# Crystals that contain tellurium compared by density and minimum direct gap

Using revPBE as implemented in GPAW, we obtain the density and minimum direct gap of 13 crystals that contain tellurium, shown in the table.

```
crystal   structure  density (g/cm³)  minimum direct gap (eV)
MgTe       wurtzite              3.6                    2.422
Y2MgTe4       P-6m2              4.1                    1.223
LiInTe2       P-4m2              4.5                    0.855
Zn2TeSe        P3m1              5.1                    0.518
Cd2TeSe        P3m1              5.3                    0.266
Cd2TeSe         R3m              5.3                    0.261
Cd2TeSe       P-4m2              5.3                    0.475
CdTe       wurtzite              5.4                    0.654
Pb2TeSe        P3m1              6.1                    1.332
MgPbTeSe        R3m              6.3                    0.990
SnPbTeSe        R3m              6.8                    0.451
PbTe      rock salt              7.7                    0.879
Pb2TeSe        R-3m              7.7                    0.704
```

The 5 crystals that contain lead have a mean density of 6.9 g/cm³, and the others one of 4.8 g/cm³. Knowing the minimum direct gap of a crystal here says little about its density.